# Computed minimum direct gap and effective electron mass across crystals that contain chlorine

This entry collects 11 crystals that contain chlorine. For each one, the minimum direct gap and effective electron mass were calculated with PBE, and the runs were done in CP2K 2026.2. Be aware that the structures were not relaxed with the same method. The relaxation was done earlier with PBE+D3(BJ).

| crystal | minimum direct gap (eV) | electron mass (mₑ) |
|---|---|---|
| HfCdCl6 (R3) | 3.728 | 1.42 |
| ScVCl8 (P2) | 0.573 | 2.70 |
| ScTaCl8 (P2) | 2.059 | 2.74 |
| YTaBr2Cl6 (P1) | 1.667 | 2.17 |
| Hf2BrN2Cl (R3m) | 2.519 | 0.96 |
| SnCl4 (P2/c) | 2.108 | 0.72 |
| TiCl4 (P2/c) | 2.383 | 4.06 |
| NbBr2Cl2 (Cm) | 0.919 | 1.62 |
| TaSbCl8 (Cmmm) | 1.213 | 0.54 |
| Nb2BiSbCl16 (C2) | 1.581 | 2.25 |
| LaVAs2Cl2 (Pm) | 0.626 | 0.54 |

With an effective electron mass of 2.70 mₑ, ScVCl8 is close to ScTaCl8 at 2.74 mₑ. Their minimum direct gaps are not close, though, at 0.573 eV and 2.059 eV. The minimum direct gap does not appear to depend in any clear way on the effective electron mass for these crystals. Not every crystal here has been made, and these calculations cannot tell which ones can be. Some exist only on paper.